Listed here are 10 crystals that contain silicon together with their minimum direct gaps. The values were computed with PBEsol in Quantum ESPRESSO 7.5. The mean atomic mass in the table is not a result of the calculations. It follows directly from the chemical formula.

| crystal | structure | minimum direct gap (eV) | mean atomic mass (u) |
|---|---|---|---|
| SiSn | P6_3/mmc | 0.26 | 73.4 |
| Cr2WSi6 | C222 | 0.43 | 50.7 |
| Cu2SiSeS2 | Imm2 | 0.32 | 49.7 |
| Si3Ge2 | R-3m | 0.98 | 45.9 |
| Zr2HfSiO8 | P-4m2 | 1.78 | 43.1 |
| SiSnC2 | P6_3mc | 2.22 | 42.7 |
| SiSn3O8 | P2/m | 1.36 | 42.7 |
| SnSiO4 | I4_1md | 2.37 | 35.1 |
| HfSi3O8 | P2/m | 1.80 | 32.6 |
| Li4ZrTiSi2O10 | P4mm | 3.57 | 21.3 |

As a tendency, the crystals whose mean atomic mass is higher show a smaller minimum direct gap. Against the tendency, Cr2WSi6 shows a higher mean atomic mass than Cu2SiSeS2 (50.7 u against 49.7 u) together with a larger minimum direct gap (0.43 eV against 0.32 eV). The minimum direct gap ranges from 0.26 eV for SiSn to 3.57 eV for Li4ZrTiSi2O10. The mean minimum direct gap is 2.18 eV among the 5 crystals that contain oxygen and 0.84 eV among the remainder. It should be recorded that calculations of this type do not settle whether the crystals can be made, and some have not been made.